**Crystals that contain sulfur: minimum direct gap and formation energy**

For 18 crystals that contain sulfur, the table gives the minimum direct gap and formation energy as calculated with PBE. The calculations were run in GPAW 26.7.0. The mean atomic mass in the table is not a result of the calculations. It follows directly from the formula.

```
crystal,structure,minimum direct gap (eV),mean atomic mass (u),formation energy (eV/atom)
SrMgS2,R-3m,3.03,44,-1.73
AlGaAu2S4,I-4,0.32,77,-0.48
ZnPb5Se2S4,C2/m,1.12,116,-0.50
Pb8Te3Se3S2,Pm,0.96,146,-0.40
Ag6TeSCl2,C2,0.49,88,-0.21
MgCdSeS,R3m,1.61,62,-0.98
MgZn2S3,P3m1,2.25,42,-1.02
MgCd2Se2S,P-3m1,0.95,73,-0.73
Zn4SeS3,Cm,1.66,55,-0.79
Na3AsS4,P-42_1c,1.49,34,-0.77
TlAu3S2,C2/m,0.78,143,-0.06
Ge2As2Te4S,Cm,0.18,93,-0.02
K8SeS3,Pm-3m,2.25,41,-1.08
Sn2TeS,Pm,0.58,99,-0.31
ZrSeS,I2_12_12_1,1.94,67,-1.17
ZrHfTi2S8,Pm,0.63,52,-1.34
GePb2SeS2,P3m1,0.47,105,-0.42
Na2ZnS2,P2_1/c,2.30,35,-1.00
```

The formation energy ranges from -1.73 eV/atom for SrMgS2 to -0.02 eV/atom for Ge2As2Te4S. As a rule, a larger minimum direct gap goes with a lower formation energy in this table, with some exceptions. This does not hold for Zn4SeS3 and ZrHfTi2S8. Although Zn4SeS3 has a larger minimum direct gap, 1.66 eV against 0.63 eV, its formation energy of -0.79 eV/atom is higher than the -1.34 eV/atom of ZrHfTi2S8. A further case is TlAu3S2 compared with AlGaAu2S4. Their minimum direct gap values are 0.78 eV and 0.32 eV, so the larger minimum direct gap belongs to TlAu3S2, while their formation energy values are -0.06 eV/atom and -0.48 eV/atom, which means the formation energy of TlAu3S2 is higher. On average, the formation energy is -0.24 eV/atom for the 4 crystals that contain tellurium and -0.86 eV/atom for the remaining ones.

Whether every one of these crystals can be made is not something these calculations can tell us, and a few exist only on paper.